Using SIESTA and the optB88-vdW method, we computed the density and maximum zone-centre phonon frequency without LO shift for 10 crystals of space group I4/mmm, and the table gathers them in one place. One column is different in kind: the mean atomic mass is simply worked out from the formula of each crystal.

```
crystal,mean atomic mass (u),density (g/cm³),"max. phonon at Γ, no LO shift (cm⁻¹)"
BaMo2As2,95.81,7.1,279
NbSi2,49.69,5.4,314
TaSi2,79.04,8.7,333
TaAl3,65.47,6.7,346
VSi2,35.70,4.5,387
Co2NiSi6,38.34,4.8,389
MoSi2,50.71,6.0,413
WSi2,80.00,9.5,425
Al2Ru,51.68,6.0,441
Ba2HfO4,73.88,7.3,541
```

In this table, the density and the maximum zone-centre phonon frequency without LO shift show no clear relation to each other.